The table below lists 12 crystals of space group C2/m. For each crystal it gives the Debye temperature, bulk modulus and volume per atom. All values were calculated with SevenNet-0 in SevenNet 0.13.0.

| crystal | elastic Debye temperature (K) | bulk modulus (GPa) | volume per atom (Å³) |
|---|---|---|---|
| Ti5Cr2N7 | 616 | 236.25 | 9.4 |
| Zr2Nb3N5 | 481 | 275.71 | 11.6 |
| HfTa2V4N7 | 408 | 272.85 | 10.0 |
| Li3AlGa2S6 | 394 | 51.74 | 16.6 |
| Na3TiCo2O6 | 378 | 87.94 | 10.8 |
| Ni4Pd | 366 | 215.68 | 11.8 |
| HfRuPb2O6 | 346 | 166.77 | 13.4 |
| In2Co3Bi2 | 214 | 95.04 | 19.2 |
| Cd2Pb3Se5 | 184 | 47.68 | 27.5 |
| Ba2SrCaCu4Bi4 | 154 | 38.09 | 29.0 |
| Hf2Te2SeS | 144 | 27.43 | 28.0 |
| Pd3Sb4 | 139 | 83.99 | 22.0 |

There is a tendency in the table. Crystals with a larger volume per atom generally show a lower Debye temperature. It holds for most crystals, but not necessarily for all. The trend has exceptions, and Li3AlGa2S6 and Ni4Pd are one example. Li3AlGa2S6 has a larger volume per atom than Ni4Pd (16.6 Å³ versus 11.8 Å³). Still, the Debye temperature of Li3AlGa2S6 is higher (394 K versus 366 K).